Crystals that contain aluminium compared by basal-plane products of resistivity and mean free path

This table gives calculated values of the basal-plane products of resistivity and mean free path for 10 crystals that contain aluminium, obtained with r2SCAN in the unnamed code. The mean atomic mass follows from the formula of each crystal and therefore does not depend on the calculations.

```
crystal   structure  basal-plane product of resistivity and mean free path (×10⁻¹⁶ Ω m²)  mean atomic mass (u)
AlCuAu2       I-4m2                                                                 10.6                 121.1
Ti2AlRu3     P4/mmm                                                                 14.2                  71.0
AlCu2Ag       P-6m2                                                                  7.8                  65.5
HfAl3        I4/mmm                                                                 14.9                  64.9
AlCu3        I4/mmm                                                                  7.3                  54.4
Al3CoRh        P3m1                                                                  8.2                  48.6
TiAl3Ni2      P-3m1                                                                 13.9                  41.0
Al4Cu          I4/m                                                                  7.5                  34.3
TiAl3        I4/mmm                                                                 14.0                  32.2
MgAlSi       P4/nmm                                                                  8.6                  26.5
```

Of the crystals listed, HfAl3 has the largest basal-plane product of resistivity and mean free path, 14.9 ×10⁻¹⁶ Ω m², and AlCu3 has the smallest, 7.3 ×10⁻¹⁶ Ω m². Sorted by basal-plane product of resistivity and mean free path, the crystals show no systematic order in mean atomic mass.

Among the 3 crystals that contain titanium, the basal-plane product of resistivity and mean free path averages 14.0 ×10⁻¹⁶ Ω m², and among the others it averages 9.3 ×10⁻¹⁶ Ω m². Compare Ti2AlRu3 and TiAl3. Their basal-plane products of resistivity and mean free path, 14.2 ×10⁻¹⁶ Ω m² and 14.0 ×10⁻¹⁶ Ω m², are close, while their mean atomic masses, 71.0 u and 32.2 u, differ markedly.